Calculated longitudinal speed of sound and volume per atom are given for 11 crystals that contain phosphorus, using SevenNet-l3i5 as implemented in SevenNet 0.13.0.

<table>
<tr><th>crystal</th><th>structure</th><th>longitudinal speed of sound (km/s)</th><th>volume per atom (Å³)</th></tr>
<tr><td>MgSiP2</td><td>I-42d</td><td>6.94</td><td>21.218</td></tr>
<tr><td>AlIn3As3P</td><td>Amm2</td><td>4.41</td><td>27.284</td></tr>
<tr><td>PNO</td><td>I2_12_12_1</td><td>6.70</td><td>12.928</td></tr>
<tr><td>Al3GaPN3</td><td>Pm</td><td>7.90</td><td>12.761</td></tr>
<tr><td>Mg3Si2GeP6</td><td>C2</td><td>6.28</td><td>21.721</td></tr>
<tr><td>Sr2Ti2P2OF2</td><td>I4/mmm</td><td>5.57</td><td>17.438</td></tr>
<tr><td>GaP</td><td>zinc blende</td><td>5.56</td><td>20.857</td></tr>
<tr><td>AlGa3Sb3P</td><td>P3m1</td><td>3.86</td><td>27.331</td></tr>
<tr><td>Al2GaInSbP3</td><td>P1</td><td>5.25</td><td>24.380</td></tr>
<tr><td>MnFe3Co4P4</td><td>Pm</td><td>5.50</td><td>10.949</td></tr>
<tr><td>BaSrCuP2</td><td>Cmc2_1</td><td>3.97</td><td>27.288</td></tr>
</table>

With 7.90 km/s, the longitudinal speed of sound of Al3GaPN3 is the highest in the set. At the other end, AlGa3Sb3P has 3.86 km/s. The data show a tendency for longitudinal speed of sound to be lower where volume per atom is larger. Compared with MnFe3Co4P4, MgSiP2 has a larger volume per atom (21.218 Å³ versus 10.949 Å³) and yet a higher longitudinal speed of sound (6.94 km/s versus 5.50 km/s).